Calculations with PBEsol+SOC, performed in VASP, provide the maximum atomic orbital moment and maximum atomic spin moment of 6 crystals of space group P4/mmm that contain oxygen, which are shown in the table. Structural relaxation was done separately, with r2SCAN, before the properties were calculated.

| crystal | max. orbital moment of an atom (μB) | max. spin moment of an atom (μB) |
|---|---|---|
| Ba2TiRuO6 | 0.01 | 0.5 |
| SrMnO2 | 0.03 | 2.7 |
| SrCrO2 | 0.03 | 3.0 |
| SrYFe2O5 | 0.04 | 3.2 |
| SrLaFe2O5 | 0.04 | 3.2 |
| MgFeO2 | 0.08 | 3.6 |

A larger maximum atomic spin moment usually goes together with a larger maximum atomic orbital moment in this table. The values of maximum atomic spin moment span the interval between Ba2TiRuO6, at 0.5 μB, and MgFeO2, at 3.6 μB.

A calculation of this kind does not reveal whether a crystal can be made. Some of the crystals considered here exist only on paper.